# Point defects in crystals that contain silicon: maximum gap near the Fermi level, distance to the site's neighbours and change in volume per atom

The table lists the maximum gap near the Fermi level, distance to the site's neighbours and change in volume per atom of 10 point defects in crystals that contain silicon, all calculated with r2SCAN+D3(BJ)-ATM in the unnamed code.

| crystal | crystal structure | defect | max. gap near the Fermi level (eV) | mean distance to neighbours (Å) | change in volume (%) |
|---|---|---|---|---|---|
| Sr3SiO | Imma | Ge-doped, cell of 40 atoms | 0.4 | 3.561 | 0.06 |
| CuAgHgSiSe4 | I-4 | Cd-doped, cell of 32 atoms | 0.3 | 2.682 | -0.15 |
| MgSiP2 | I-42d | In-doped, cell of 40 atoms | 1.6 | 2.566 | 0.03 |
| Ag2HgSiS4 | I-42m | Ga-doped, cell of 32 atoms | 0.4 | 2.472 | -0.66 |
| SiO2 | I-42d | Ge-doped, cell of 24 atoms | 2.5 | 2.406 | 3.96 |
| InSiTe3 | P-31m | P-doped, cell of 30 atoms | 0.7 | 2.216 | -2.22 |
| ZnAg2SiO4 | Pc | In-doped, cell of 32 atoms | 0.8 | 2.057 | 2.84 |
| SiN2 | Pa-3 | W-doped, cell of 48 atoms | 2.2 | 2.036 | 2.92 |
| SiC | R3m | 3.12% Ga | 1.9 | 1.988 | 0.60 |
| MgCu2SiS4 | Pmn2_1 | B-doped, cell of 32 atoms | 2.5 | 1.945 | -2.28 |

Where the maximum gap near the Fermi level was larger, the distance to the site's neighbours was usually smaller. One counterexample was Ge-doped SiO2, whose maximum gap near the Fermi level of 2.5 eV was larger than that of SiC with 3.12% Ga, at 1.9 eV. Its distance to the site's neighbours, 2.406 Å, was nevertheless larger than the 1.988 Å found for SiC with 3.12% Ga. A mean maximum gap near the Fermi level of 0.5 eV was found for the 3 crystals that contain silver, compared with 1.7 eV for the remaining ones.